### Crystals of space group P2_1/m: calculated density and band gap

Here are the density and band gap I got for 6 crystals of space group P2_1/m. All values were calculated in SIESTA with LDA.

```
crystal  density (g/cm³)  band gap (eV)
NiPdSi2             7.08           0.00
Ti2CuIr            10.39           0.00
PdPtSi2            10.19           0.00
Mo2SeS3             5.71           0.63
PbSeO3              7.33           2.60
Ge2SiN4             4.67           2.95
```

Crystals with a larger band gap mostly had a lower density. This did not hold for PbSeO3 compared with NiPdSi2. With a larger band gap of 2.60 eV against 0.00 eV, PbSeO3 still had a higher density, 7.33 g/cm³ against 7.08 g/cm³. LDA usually gives band gaps below those found in measurements.